This data set lists the electron affinity and ionisation energy of 6 films that contain oxygen. All values were calculated with AM05 in SIESTA. The calculations use structures previously relaxed with a different method, HSE06.

```
crystal,crystal structure,film,electron affinity (eV),ionisation energy (eV)
GeO2(10-11),P3_121,3.4 Å,5.888,6.37
AlAgO2(10-10),P6_3/mmc,5.0 Å,3.864,5.16
YVO4(101),I4_1/a,4.6 Å,3.162,6.65
CaMoO4(101),I4_1/a,14.2 Å,2.215,5.85
LaZnPO(101),P4/nmm,10.9 Å,1.591,2.67
Sr3SiO(001),Pnma,3.5 Å,1.000,1.32
```

As a rule, though not without exception, a higher ionisation energy is accompanied by a larger electron affinity in this set. One counter-example is YVO4(101), whose ionisation energy of 6.65 eV is higher than the 6.37 eV of GeO2(10-11). Even so, its electron affinity is smaller, at 3.162 eV compared with 5.888 eV. Of the crystals listed, Sr3SiO(001) has the lowest ionisation energy (1.32 eV) and YVO4(101) the highest (6.65 eV).